Computed maximum zone-centre phonon frequency without LO shift, density of states near the Fermi level and minimum optical phonon frequency for a set of crystals of three elements

Using SIESTA 5.4.2 at the AM05 level, we have calculated the maximum zone-centre phonon frequency without LO shift, density of states near the Fermi level and minimum optical phonon frequency of 10 crystals of three elements. The results are collected in the table below.

| crystal | max. phonon at Γ, no LO shift (cm⁻¹) | DOS within 0.2 eV of the Fermi level (states/eV per atom) | min. optical phonon at Γ (cm⁻¹) |
|---|---|---|---|
| MgSn2As2 (R-3m) | 208 | 0.3 | 68.3 |
| YSc2N3 (I4/mmm) | 590 | 0.0 | 63.9 |
| AlGaCo2 (P4/mmm) | 376 | 0.5 | 195.5 |
| LaPd2P2 (I4/mmm) | 403 | 0.3 | 97.2 |
| Zn3GaN (Pm-3m) | 458 | 0.4 | 45.8 |
| MgSiAs2 (P3m1) | 428 | 0.2 | 50.9 |
| Sc3InN (Pm-3m) | 485 | 0.5 | 158.2 |
| Cd2AsF (P-6m2) | 253 | 0.1 | −27.2 |
| Ga2SeO2 (I4/mmm) | 643 | 0.2 | −99.5 |
| BaAlSi (P-6m2) | 420 | 0.6 | 112.5 |

- A higher density of states near the Fermi level is, for the most part, accompanied by a higher minimum optical phonon frequency.
- One exception is Ga2SeO2 relative to YSc2N3. The density of states near the Fermi level is 0.2 states/eV per atom for Ga2SeO2 and 0.0 states/eV per atom for YSc2N3, but the minimum optical phonon frequency of Ga2SeO2, −99.5 cm⁻¹, is lower than the 63.9 cm⁻¹ of YSc2N3.
- The minimum optical phonon frequency is highest for AlGaCo2, at 195.5 cm⁻¹, and lowest for Ga2SeO2, at −99.5 cm⁻¹.

Phonon frequencies reported as negative correspond to imaginary modes, and such modes signify that the structure is unstable in this configuration.